Calculated Fermi velocity and density of states near the Fermi level of crystals of space group R-3m

Calculated values (rSCAN, GPAW) of the Fermi velocity and density of states near the Fermi level for 10 crystals of space group R-3m follow. Relaxation of the structures was done first, with r2SCAN. Mean atomic mass comes from the formula alone, not from the calculations.

```
crystal  mean atomic mass (u)  mean Fermi velocity (×10⁵ m/s)  DOS within 0.2 eV of the Fermi level (states/eV per atom)
ZrTiN2                     42                           6.819                                                        0.4
ZrVN2                      43                           4.306                                                        0.5
ZrNbN2                     53                           8.386                                                        0.4
Zn2AsBr                    71                           7.045                                                        0.2
NbCu                       78                           5.616                                                        0.8
InCu                       89                          12.546                                                        0.3
CuSn                       91                          12.565                                                        0.3
Zn2BiBr                   105                           8.475                                                        0.3
TaCu                      122                           5.574                                                        0.7
YHg                       145                           5.913                                                        0.7
```

Fermi velocity ranges from 4.306 ×10⁵ m/s for ZrVN2 to 12.565 ×10⁵ m/s for CuSn. The tendency is clear but not strict: a higher density of states near the Fermi level usually means a lower Fermi velocity. The tendency fails for NbCu and ZrVN2. Although NbCu has the higher density of states near the Fermi level (0.8 states/eV per atom against 0.5 states/eV per atom), its Fermi velocity is higher (5.616 ×10⁵ m/s against 4.306 ×10⁵ m/s).